## Table: effective electron mass and effective hole mass of crystals of space group R3m

Calculated effective electron mass and effective hole mass for 8 crystals of space group R3m are tabulated here. Method: mBJ, program: VASP. Relaxation was done separately, with PBEsol, ahead of these calculations.

```json
[
  {"crystal": "Mg3AlGaO6", "electron mass (mₑ)": 0.46, "hole mass (mₑ)": 6.47},
  {"crystal": "Al5As3P2", "electron mass (mₑ)": 0.36, "hole mass (mₑ)": 0.37},
  {"crystal": "LiInH2F2", "electron mass (mₑ)": 0.74, "hole mass (mₑ)": 1.26},
  {"crystal": "AlGaIn2P4", "electron mass (mₑ)": 0.18, "hole mass (mₑ)": 0.34},
  {"crystal": "Ge4SnTe2Se3", "electron mass (mₑ)": 0.40, "hole mass (mₑ)": 0.08},
  {"crystal": "In2Cd3O6", "electron mass (mₑ)": 0.28, "hole mass (mₑ)": 1.34},
  {"crystal": "Cd5Se2S3", "electron mass (mₑ)": 0.21, "hole mass (mₑ)": 0.50},
  {"crystal": "ScAgSe2", "electron mass (mₑ)": 0.76, "hole mass (mₑ)": 0.45}
]
```

The effective electron mass spans 0.18 mₑ (AlGaIn2P4) to 0.76 mₑ (ScAgSe2). Across these entries the effective hole mass and the effective electron mass vary without a clear pattern between them.